**Computed volume per atom, Debye temperature and longitudinal speed of sound for a set of crystals that contain silver**

Using PBEsol as implemented in VASP 6.6.1, we computed the volume per atom, Debye temperature and longitudinal speed of sound of 7 crystals that contain silver, and the table shows them side by side. No calculation is behind the mean atomic mass. The formula of each crystal determines it.

```
crystal	volume per atom (Å³)	mean atomic mass (u)	elastic Debye temperature (K)	longitudinal speed of sound (km/s)
AlAgCl4 (P-42c)	28.8	46.11	107.34	2.07
In2Ag2TeSe3 (C2)	28.7	101.24	171.09	3.45
Y2AgAu (Heusler)	22.6	120.66	226.58	3.82
Li3AgBr4 (Pm-3m)	21.2	56.04	225.99	3.58
Nb3Ag (Fm-3m)	17.3	96.65	261.60	4.96
NbAg (Cmmm)	16.9	100.39	281.46	4.70
Ag3Pt (Pmmm)	16.1	129.67	242.40	3.98
```

A higher Debye temperature generally goes with a higher longitudinal speed of sound here, although individual crystals may not follow it. The rule does not hold for every pair. NbAg has a higher Debye temperature than Nb3Ag (281.46 K against 261.60 K), yet a lower longitudinal speed of sound (4.70 km/s against 4.96 km/s). At the top stands NbAg, whose Debye temperature of 281.46 K is the highest in the table. At the other end lies AlAgCl4, at 107.34 K.